For 10 crystals of two elements, I ran TM calculations in VASP 6.6.1 and collected the mean nearest-neighbour distance and formation energy in the table below. Unlike the other columns, the mean atomic mass comes from the formula, not from the calculations.

```json
[
  {"crystal": "VPt", "structure": "Pmma", "mean atomic mass (u)": 123.01, "mean nearest-neighbour distance (Å)": 2.6636, "formation energy (eV/atom)": -0.55},
  {"crystal": "WS3", "structure": "ReO3 type", "mean atomic mass (u)": 70.00, "mean nearest-neighbour distance (Å)": 2.3319, "formation energy (eV/atom)": 0.05},
  {"crystal": "Al3Mo4", "structure": "P6/mmm", "mean atomic mass (u)": 66.39, "mean nearest-neighbour distance (Å)": 2.5535, "formation energy (eV/atom)": -0.14},
  {"crystal": "SiGe3", "structure": "P3m1", "mean atomic mass (u)": 61.49, "mean nearest-neighbour distance (Å)": 2.4008, "formation energy (eV/atom)": 0.02},
  {"crystal": "ScGa2", "structure": "P6/mmm", "mean atomic mass (u)": 61.47, "mean nearest-neighbour distance (Å)": 2.6239, "formation energy (eV/atom)": -0.65},
  {"crystal": "Al5Ir", "structure": "I4/mcm", "mean atomic mass (u)": 54.52, "mean nearest-neighbour distance (Å)": 2.5536, "formation energy (eV/atom)": -0.39},
  {"crystal": "TiNi", "structure": "Pmma", "mean atomic mass (u)": 53.28, "mean nearest-neighbour distance (Å)": 2.5280, "formation energy (eV/atom)": -0.35},
  {"crystal": "ZnS", "structure": "rock salt", "mean atomic mass (u)": 48.72, "mean nearest-neighbour distance (Å)": 2.5211, "formation energy (eV/atom)": -0.57},
  {"crystal": "Ti4Al3", "structure": "P6/mmm", "mean atomic mass (u)": 38.92, "mean nearest-neighbour distance (Å)": 2.5762, "formation energy (eV/atom)": -0.38},
  {"crystal": "BP", "structure": "R-3m", "mean atomic mass (u)": 20.89, "mean nearest-neighbour distance (Å)": 1.8554, "formation energy (eV/atom)": -0.30}
]
```

The extremes of the formation energy are WS3 at 0.05 eV/atom and ScGa2 at -0.65 eV/atom. The mean nearest-neighbour distance and the formation energy tend to move in opposite directions in this table. Ti4Al3 and ZnS go against this: the mean nearest-neighbour distance of Ti4Al3 is larger (2.5762 Å against 2.5211 Å), yet its formation energy is higher (-0.38 eV/atom against -0.57 eV/atom).